### Crystals of space group C2/m that contain nitrogen compared by mean nearest-neighbour distance, bulk modulus, Young's modulus and band gap

Each row of the table belongs to one of 9 crystals of space group C2/m that contain nitrogen and shows its mean nearest-neighbour distance, bulk modulus, Young's modulus and band gap, as the unnamed code calculates them with PBEsol.

```
crystal     mean nearest-neighbour distance (Å)  bulk modulus (GPa)  Young's modulus (GPa)  band gap (eV)
Y6AlGaN8                                 2.3150               178.9                  226.7           0.43
Ca3ZrHf2N6                               2.2849               178.2                  326.8           0.37
Zr3HfN4                                  2.2516               272.9                  396.2           0.00
Sc6InN7                                  2.2137               207.6                  359.2           0.46
Sc3Ga2InN6                               2.1681               209.2                  274.1           1.58
HfTi2Nb3N6                               2.1308               306.8                  418.1           0.00
TiTa2Nb2N5                               2.1260               330.6                  396.3           0.00
YGa4N5                                   2.0650               188.4                  257.4           1.50
Ti2CrN3                                  2.0603               295.1                  455.6           0.00
```

Crystals with a larger band gap mostly have a lower Young's modulus. The tendency does not hold for Sc3Ga2InN6 and Y6AlGaN8. Although Sc3Ga2InN6 has a larger band gap (1.58 eV against 0.43 eV), its Young's modulus is higher than that of Y6AlGaN8 (274.1 GPa against 226.7 GPa). The results do not tell us whether each of these crystals can be made. Some are known only on paper.